### Density of states near the Fermi level and volume per atom of crystals of four elements

For 20 crystals of four elements I ran rVV10 calculations in VASP 6.6.1 to get the density of states near the Fermi level and volume per atom. The values are in the table. I took the mean atomic mass from the formula, not from the calculations. I should keep in mind that some of these crystals are only hypothetical. The calculations say nothing about whether they can be made.

```
crystal,DOS within 0.2 eV of the Fermi level (states/eV per atom),volume per atom (Å³),mean atomic mass (u)
TaMnTe2Se2 (P-6m2),0.71,24.638,108
InPbAsI2 (P-6m2),0.12,42.495,130
ReSnSe2S2 (P-3m1),0.56,22.544,88
CdSnTeSe (R3m),0.15,28.990,109
Ga3InSbN3 (P3m1),0.14,16.671,61
WSnTe2Se2 (P3m1),0.38,27.235,119
InAgTcCl6 (R3),0.85,23.819,59
TiGeSnC (R3m),0.66,20.149,63
Ti2VSi4Ge2 (C222),0.37,14.598,45
Ti2MoSe2S4 (P3m1),0.34,20.061,53
Ti3Co3Si2Ge (P-6),0.84,13.353,50
AlInTe2Se (R3m),0.34,28.644,95
CdAg2SnO4 (P4mm),0.35,15.895,64
HgSnTeSe (R3m),0.44,29.153,131
ReMoTe3S (P3m1),0.68,24.121,116
Ca2Hg2SbAs (P4mm),0.15,31.935,113
TiMoSe2S2 (P3m1),0.32,20.508,61
ZrWTe2Se2 (P3m1),0.34,26.378,115
Ti4AlGeC2 (P-6m2),0.40,13.899,39
ZrSnTe2S2 (P-6m2),0.36,27.128,88
```

Of all rows, InPbAsI2 shows the largest volume per atom, at 42.495 Å³. The smallest volume per atom belongs to Ti3Co3Si2Ge, at 13.353 Å³. As a rough rule, a higher mean atomic mass comes with a larger volume per atom in these crystals. ReMoTe3S and AlInTe2Se do not fit the trend: mean atomic mass 116 u against 95 u, yet volume per atom 24.121 Å³ against 28.644 Å³, so the volume per atom of ReMoTe3S is smaller. The 4 crystals that contain germanium have a mean volume per atom of 15.500 Å³, the others one of 25.638 Å³.